Calculated density and volume per atom of crystals of space group I4/mmm

For 16 crystals of space group I4/mmm, we calculated density and volume per atom with r2SCAN, using VASP. The results are given in the following table. Unlike the other columns, the mean atomic mass is taken from the formula and not from the calculations.

```
crystal   mean atomic mass (u)  density (g/cm³)  volume per atom (Å³)
Cu                       63.55             9.15                 11.53
K                        39.10             0.85                 76.59
Mo                       95.95             9.90                 16.10
CaRh2P2                  61.57             6.56                 15.59
Sc                       44.96             2.97                 25.15
W                       183.84            18.74                 16.29
Li                        6.94             0.61                 18.80
CsH                      66.96             3.43                 32.40
Ir2SiB2                  86.83            12.56                 11.48
KCl                      37.27             1.97                 31.44
Ti3Au                    85.14             8.47                 16.70
BaRh2As2                 98.60             7.61                 21.52
Ir                      192.22            22.32                 14.30
Ga3Sb                    82.73             6.40                 21.47
Pb                      207.20            11.02                 31.23
Ga3Se                    72.03             5.89                 20.30
```

- The density and the volume per atom tend to move in opposite directions: a higher density usually comes with a smaller volume per atom.
- An exception is found in Pb and CaRh2P2. The density is 11.02 g/cm³ for Pb and 6.56 g/cm³ for CaRh2P2, so Pb has the higher density, while its volume per atom, 31.23 Å³, is larger than that of CaRh2P2, 15.59 Å³.
- Pb has the larger volume per atom, yet it is denser than CaRh2P2. The explanation is the mean atomic mass: 207.20 u for Pb and 61.57 u for CaRh2P2. Dividing mass by volume, the heavier atoms of Pb give it the higher density.
- The largest volume per atom in the table belongs to K, at 76.59 Å³, and the smallest to Ir2SiB2, at 11.48 Å³.